The table holds calculated Grüneisen parameter and density. It covers 9 crystals that contain lead. The calculations used PET-OMAD-S in UPET.

```
crystal    structure  Grüneisen parameter at 300 K  density (g/cm³)
Mg4GePb       P4/mmm                         1.613             4.37
Mg4SiPb       P4/mmm                         1.518             3.89
Mg3PbS4        Pm-3m                         2.237             4.25
WMoPb2O8         I-4                         1.481             7.69
Ca3PbTe4       Pm-3m                         1.722             5.46
CdPb3F8        Pm-3m                         2.646             7.67
WPbO4         I4_1/a                         1.431             8.48
Pb4SeS3        Pm-3m                         2.712             7.88
SnPb3     Cu3Au type                         2.817            10.56
```

The largest Grüneisen parameter belongs to SnPb3, at 2.817. The smallest Grüneisen parameter belongs to WPbO4, at 1.431. There is no clear link between the density and the Grüneisen parameter in these data. The density is almost equal for WMoPb2O8 (7.69 g/cm³) and CdPb3F8 (7.67 g/cm³). The Grüneisen parameter is not: 1.481 against 2.646.